**Crystals of three elements: shear modulus, maximum zone-centre phonon frequency without LO shift, elastic constant C12 and c-axis product of resistivity and mean free path**

For 13 crystals of three elements, the table gives the shear modulus, maximum zone-centre phonon frequency without LO shift, elastic constant C12 and c-axis product of resistivity and mean free path as calculated with PBEsol using the unnamed plane-wave code.

| crystal | structure | shear modulus (GPa) | max. phonon at Γ, no LO shift (cm⁻¹) | C12 (GPa) | c-axis product of resistivity and mean free path (×10⁻¹⁶ Ω m²) |
|---|---|---|---|---|---|
| Ta2MoN3 | P-62m | 143 | 700.16 | 273.95 | 6.9 |
| Ti3Ru2W | P4/mmm | 98 | 348.54 | 161.03 | 12.2 |
| ZrVGe2 | P4/mmm | 34 | 310.15 | 156.25 | 13.5 |
| AlCuIr2 | P3m1 | 120 | 344.63 | 154.12 | 12.8 |
| Ti2Ru3W | P4/mmm | 114 | 330.24 | 146.95 | 11.3 |
| NbWC | R3m | 82 | 679.76 | 145.06 | 8.2 |
| CuIr2W | P4/mmm | 140 | 236.01 | 134.63 | 8.5 |
| Ta3VN2 | P3m1 | 132 | 597.48 | 133.62 | 11.0 |
| TaSiP | P4/nmm | 112 | 474.07 | 119.14 | 31.7 |
| Al3CoRh | P3m1 | 72 | 384.06 | 109.84 | 10.9 |
| PtSnO2 | R-3m | 24 | 490.24 | 92.20 | 46.1 |
| ZrNbSi | P3m1 | 34 | 404.78 | 89.12 | 19.3 |
| Al3CuAg | P3m1 | 29 | 336.02 | 88.04 | 13.5 |

PtSnO2 has the largest c-axis product of resistivity and mean free path in the table (46.1 ×10⁻¹⁶ Ω m²). The smallest belongs to Ta2MoN3 (6.9 ×10⁻¹⁶ Ω m²). Where the c-axis product of resistivity and mean free path is larger, the shear modulus is usually lower. Compared with NbWC, AlCuIr2 has the larger c-axis product of resistivity and mean free path (12.8 ×10⁻¹⁶ Ω m² against 8.2 ×10⁻¹⁶ Ω m²) and still the higher shear modulus (120 GPa against 82 GPa). Likewise, TaSiP does not follow the tendency relative to Al3CoRh. Its c-axis product of resistivity and mean free path is larger (31.7 ×10⁻¹⁶ Ω m² against 10.9 ×10⁻¹⁶ Ω m²), and its shear modulus is nevertheless higher (112 GPa against 72 GPa). The c-axis product of resistivity and mean free path hardly separates Ta3VN2 from Al3CoRh (11.0 ×10⁻¹⁶ Ω m² against 10.9 ×10⁻¹⁶ Ω m²), while the shear modulus does (132 GPa against 72 GPa).